Calculated values (MACE-MPA-0, MACE) of the maximum shift of a host atom and defect formation energy for 9 point defects in crystals that contain arsenic follow.

```
crystal,crystal structure,defect,max. shift of a host atom (Å),defect formation energy (eV)
Ga3In4As7,C2,"Ga-on-As antisite (next to 1 Ga and 3 In), cell of 28 atoms",0.07,1.1
GaInAs2,R3m,"Ga vacancy, cell of 27 atoms",0.31,1.9
Al3InAs4,Amm2,"As vacancy (next to 4 Al), cell of 31 atoms",0.42,3.7
AlInAs2,R3m,"In interstitial, cell of 29 atoms",0.31,2.8
Ga2BiAs,P-4m2,"As-on-Bi antisite, cell of 32 atoms",0.19,-0.6
Tl2SnAs2S6,P-3,"Tl vacancy, cell of 32 atoms",0.26,1.0
Ga3Sb2As,P3m1,"Ga interstitial, cell of 25 atoms",0.20,1.4
GaAlAs2,R3m,"Ga-on-As antisite (next to 1 Al and 3 Ga), cell of 64 atoms",0.02,1.5
AlGaSbAs,P3m1,"Al vacancy, −2% biaxial strain in the (0001) plane, cell of 35 atoms",0.32,1.7
```

The highest defect formation energy in the table belongs to the As vacancy in Al3InAs4 (3.7 eV), the lowest to the As-on-Bi antisite in Ga2BiAs (-0.6 eV). Where the defect formation energy is higher, the maximum shift of a host atom is mostly larger too. The Ga-on-As antisite in GaAlAs2 goes against this: its defect formation energy is higher than that of the Tl vacancy in Tl2SnAs2S6 (1.5 eV against 1.0 eV), yet its maximum shift of a host atom is smaller (0.02 Å against 0.26 Å). The mean defect formation energy is 2.4 eV among the 4 crystals that contain aluminium and 1.0 eV among the rest.

Defect energies: neutral defects, with atoms exchanged with the pure elements.